## Table of elastic constant C44, Young's modulus, band gap and elastic constant C11 for crystals that contain caesium

For 9 crystals that contain caesium, elastic constant C44, Young's modulus, band gap and elastic constant C11 were calculated with PBE in the unnamed plane-wave code and are tabulated below.

| crystal | structure | C44 (GPa) | Young's modulus (GPa) | band gap (eV) | C11 (GPa) |
|---|---|---|---|---|---|
| Cs4PBr | R-3m | 3.86 | 9 | 0.0 | 13.16 |
| Cs2MoCl6 | Fm-3m | 4.80 | 9 | 0.0 | 11.45 |
| Cs2HfCl6 | Fm-3m | 4.63 | 11 | 4.2 | 12.85 |
| Cs2WCl6 | Fm-3m | 4.81 | 11 | 0.0 | 12.98 |
| Cs2TiCl6 | Fm-3m | 4.91 | 11 | 2.3 | 13.19 |
| Cs2PtBr3Cl3 | R3m | 4.27 | 12 | 1.8 | 14.82 |
| Cs5Ca2As3 | I4/mmm | 7.86 | 26 | 0.2 | 31.58 |
| CsLiWO4 | F-43m | 18.64 | 33 | 4.5 | 40.80 |
| CsLiCrO4 | F-43m | 18.63 | 33 | 2.9 | 42.42 |

Where the band gap is larger, the Young's modulus is usually higher too. This does not hold for Cs2HfCl6 and Cs5Ca2As3. Although Cs2HfCl6 has the larger band gap (4.2 eV against 0.2 eV), its Young's modulus of 11 GPa is lower than the 26 GPa of Cs5Ca2As3.

Measured band gaps are usually larger than those from PBE. These calculations say nothing about whether all of the crystals can be made. Some are known only on paper.